### Fermi velocity and density of states near the Fermi level calculated for elemental crystals

The table below gives the Fermi velocity and density of states near the Fermi level for 8 elemental crystals. All values were obtained from r2SCAN+D3(BJ) calculations carried out in GPAW. Prior to these calculations, the crystal structures were relaxed with r2SCAN.

\begin{tabular}{lrr}
\hline
crystal & mean Fermi velocity (×10⁵ m/s) & DOS within 0.2 eV of the Fermi level (states/eV per atom) \\
\hline
Ag (hcp) & 14.23 & 0.268 \\
Cd (hcp) & 15.03 & 0.204 \\
Lu (hcp) & 2.97 & 1.663 \\
Zn (hcp) & 14.44 & 0.185 \\
La (fcc) & 4.24 & 1.782 \\
La (hcp) & 3.61 & 1.865 \\
In (I4/mmm) & 15.93 & 0.417 \\
Ag (P6\_3/mmc) & 14.27 & 0.267 \\
\hline
\end{tabular}

The highest Fermi velocity in the table belongs to In (15.93 ×10⁵ m/s) and the lowest Fermi velocity to Lu (2.97 ×10⁵ m/s). The Fermi velocity and the density of states near the Fermi level are inversely correlated: where the Fermi velocity is higher, the density of states near the Fermi level is usually lower. For In and Zn the trend is reversed: In has the higher Fermi velocity of the two (15.93 ×10⁵ m/s against 14.44 ×10⁵ m/s), while its density of states near the Fermi level is higher (0.417 states/eV per atom against 0.185 states/eV per atom).